Crystals that contain potassium: Poisson's ratio and longitudinal speed of sound

The Poisson's ratio and longitudinal speed of sound of 8 crystals that contain potassium follow. They were calculated with MACE, using MACE-MPA-0. Unlike the other columns, the mean atomic mass follows from the formula.

```
crystal             Poisson's ratio  longitudinal speed of sound (km/s)  mean atomic mass (u)
KSrZrNbO6 (P4/nmm)             0.28                                7.35                 40.68
KBaZrNbO6 (F-43m)              0.26                                7.22                 45.66
KLaTiRuO6 (P4mm)               0.33                                6.78                 42.29
KLaRu2O6 (P4/mmm)              0.35                                6.33                 47.61
K8TiPbO8 (P1)                  0.32                                4.13                 38.66
KRu2S6 (Fd-3m)                 0.45                                3.73                 48.18
KHgSe (C2/m)                   0.34                                2.46                106.22
CsKSnCl6 (F-43m)               0.24                                2.19                 55.94
```

There is a negative tendency. Where the longitudinal speed of sound is higher, the mean atomic mass is mostly lower. Not every pair fits. For KBaZrNbO6 the longitudinal speed of sound is 7.22 km/s and the mean atomic mass is 45.66 u. For K8TiPbO8 they are 4.13 km/s and 38.66 u. The mean atomic mass of KBaZrNbO6 is higher, although its longitudinal speed of sound is higher.